For 10 crystals of space group Amm2 I ran PBEsol calculations in VASP to get the density and minimum optical phonon frequency. The values are in the table.

```
crystal    density (g/cm³)  min. optical phonon at Γ (cm⁻¹)
GaAl3As4             4.087                               62
Ga4SbAs3             5.376                               47
Ga4Sb3As             5.514                               39
AlB3Sb4              5.479                               33
Al3InSb4             4.637                               33
Zr3GeO8              6.016                               25
ZnHg3S4              6.930                               20
ZnHg3Te4             7.433                               16
ZnHg3Se4             7.484                               14
ScPb2BiO6            8.716                              -60
```

The minimum optical phonon frequency of GaAl3As4, 62 cm⁻¹, is the highest minimum optical phonon frequency here, while that of ScPb2BiO6, -60 cm⁻¹, is the lowest minimum optical phonon frequency. The density and the minimum optical phonon frequency tend to move in opposite directions in this table, although a few rows break the pattern. One exception is Ga4Sb3As: its density is higher than that of Al3InSb4 (5.514 g/cm³ against 4.637 g/cm³), yet its minimum optical phonon frequency is higher (39 cm⁻¹ against 33 cm⁻¹). Going down the group in the series ZnHg3S4 20 cm⁻¹, ZnHg3Se4 14 cm⁻¹, ZnHg3Te4 16 cm⁻¹, the minimum optical phonon frequency neither rises nor falls all the way.

Reading the phonon table, keep in mind that I give imaginary frequencies with a minus sign. Each of these means the structure is not stable in the form I computed.